**Crystals of space group Pmmn that contain oxygen, calculated density and band gap**

Using the unnamed code with r2SCAN, we computed the density and band gap of 13 crystals of space group Pmmn that contain oxygen. The table gives the values.

| crystal | density (g/cm³) | band gap (eV) |
|---|---|---|
| V2O5 | 3.385 | 2.20 |
| HfSnO4 | 8.867 | 2.63 |
| Ag2SiO3 | 6.305 | 0.29 |
| SrCu2O3 | 5.513 | 0.00 |
| HfNbO4 | 8.561 | 0.00 |
| NaV2O5 | 3.493 | 0.54 |
| BaSrCuO3 | 5.928 | 0.00 |
| LiNb2O5 | 4.617 | 0.00 |
| BaSrO4 | 5.245 | 2.92 |
| CaCo2O4 | 4.942 | 1.78 |
| CdCo2O4 | 6.612 | 1.20 |
| MgCo2O4 | 5.162 | 1.45 |
| ZrHfO4 | 8.248 | 4.78 |

For the 3 crystals that contain hafnium, the mean band gap came to 2.47 eV, compared with 1.04 eV for the others. Sorting the crystals by density did not bring the band gap into any clear order.